Computed formation energy and volume per atom for crystals of space group R-3m that contain silicon

For 11 crystals of space group R-3m that contain silicon, we calculated the formation energy and volume per atom with PET-OMat-S, using UPET, and the results are collected in the table below. The mean atomic mass listed here is fixed by the formula and is therefore not an outcome of the calculations.

```
crystal     mean atomic mass (u)  formation energy (eV/atom)  volume per atom (Å³)
MgSiN2                      20.1                      −0.947                 8.595
LaNi2Si                     71.1                      −0.658                17.500
CoPtSi4                     61.1                      −0.455                14.463
CoNiSi4                     38.3                      −0.427                12.953
Co3Ru2Si10                  44.0                      −0.376                13.796
CoPdSi4                     46.3                      −0.341                14.412
TiPdSi4                     44.4                      −0.304                16.174
MgSiP2                      28.6                      −0.229                16.721
NbMoSi2                     61.3                       0.003                16.364
Si7Ge                       33.7                       0.009                20.780
Si7C                        26.1                       0.418                18.690
```

Of all the entries, Si7Ge reaches the largest volume per atom, 20.780 Å³, whereas MgSiN2 shows the smallest, 8.595 Å³. Crystals with a larger volume per atom tend to have a higher formation energy as well. The trend does not hold for LaNi2Si and CoPdSi4. Although the volume per atom of LaNi2Si, 17.500 Å³, is larger than that of CoPdSi4, 14.412 Å³, its formation energy is lower, at −0.658 eV/atom against −0.341 eV/atom. In the series CoNiSi4 12.953 Å³, CoPdSi4 14.412 Å³, CoPtSi4 14.463 Å³, where one element is replaced by the next one down its group, the volume per atom rises at each step.